The table lists the effective electron mass, band gap and effective hole mass of 6 crystals of three elements. All values were calculated with r2SCAN in GPAW. The crystal structures had been relaxed beforehand with a different method, PBE.

| crystal | electron mass (mₑ) | band gap (eV) | hole mass (mₑ) |
|---|---|---|---|
| CsSnBr3 (cubic perovskite) | 0.14 | 0.8 | 0.1 |
| GaAlP2 (P-4m2) | 0.49 | 1.9 | 0.3 |
| SnTeO4 (Cmmm) | 0.42 | 0.8 | 0.6 |
| YAlN2 (P3m1) | 0.32 | 2.4 | 1.8 |
| In2CdO4 (spinel) | 0.18 | 1.4 | 1.8 |
| LuGaO3 (R32) | 0.32 | 3.3 | 2.0 |

- The effective hole mass ranges from 0.1 mₑ for CsSnBr3 to 2.0 mₑ for LuGaO3.
- Crystals with a larger band gap mostly have a larger effective hole mass as well.
- GaAlP2 and SnTeO4 go against this tendency. The band gap of GaAlP2 is larger, at 1.9 eV against 0.8 eV. Yet its effective hole mass is smaller, at 0.3 mₑ against 0.6 mₑ.
- Of the crystals in the table, 3 contain oxygen. For these, the effective hole mass averages 1.5 mₑ. For the rest, it averages 0.7 mₑ.